A survey of mean nearest-neighbour distance and density in crystals of three elements

All entries in the table below, the mean nearest-neighbour distance and density of 7 crystals of three elements, are results of calculations with optB88-vdW performed in CP2K.

```
crystal,structure,mean nearest-neighbour distance (Å),density (g/cm³)
Na6GeTe,P-6m2,2.9752,2.40
SrGeCl4,P4/nmm,2.7032,3.26
In2PN,P-6m2,2.3225,4.43
NbSiC2,P-4m2,1.9758,4.78
In2AsP,R3m,2.6172,4.92
SnPTe3,C2/m,2.6266,5.05
Lu3InP,Pm-3m,2.7480,8.52
```

In this table, the density and the mean nearest-neighbour distance show no clear relation to each other.